Calculated band gap, mean nearest-neighbour distance and density of crystals that contain selenium

The table lists band gap, mean nearest-neighbour distance and density for 14 crystals that contain selenium, calculated with r2SCAN in the unnamed plane-wave code. Unlike the other columns, mean atomic mass is taken from the formula rather than calculated.

```
crystal             band gap (eV)  mean nearest-neighbour distance (Å)  mean atomic mass (u)  density (g/cm³)
Cs2TeSeO8 (I-4m2)            0.00                                 1.96                    50              3.9
Y4Cu4SeS3O4 (I4mm)           1.90                                 2.31                    53              5.7
MgZnSe2 (P4/mmm)             0.00                                 2.70                    62              5.2
CaMgGeSe3 (P-6)              0.00                                 2.68                    62              4.1
MoSeO (P2_13)                0.00                                 2.24                    64              7.2
MgGeSe3 (R-3)                0.22                                 2.57                    67              4.9
CuSe (zinc blende)           0.00                                 2.36                    71              5.9
BaZnSeO (Pm)                 1.34                                 2.25                    74              5.5
MoSe3 (ReO3 type)            0.00                                 2.46                    83              4.6
LiAuSe (P6_3/mmc)            0.00                                 2.73                    94              7.7
ZnBiAsSe (R3m)               0.44                                 2.55                   107              6.0
Pb7SeS6 (C2/m)               0.68                                 2.99                   123              7.6
SnPb3Se4 (C2/m)              0.34                                 3.05                   132              7.6
Hg3TeSeS (Imm2)              0.00                                 2.66                   140              7.7
```

A higher mean atomic mass tends to go with a higher density. MoSe3 and Y4Cu4SeS3O4 break the pattern. The mean atomic mass of MoSe3 is higher (83 u against 53 u), but its density is lower (4.6 g/cm³ against 5.7 g/cm³). Density is mean atomic mass over volume per atom. For MoSe3 the heavier atoms are outweighed by a larger volume per atom (29.775 Å³ against 15.461 Å³ for Y4Cu4SeS3O4), so MoSe3 is the less dense of the two. Averaged over the 3 crystals that contain magnesium, the density is 4.7 g/cm³. Over the remaining crystals it is 6.3 g/cm³. These calculations do not show whether all of these crystals can be made. Some exist only on paper.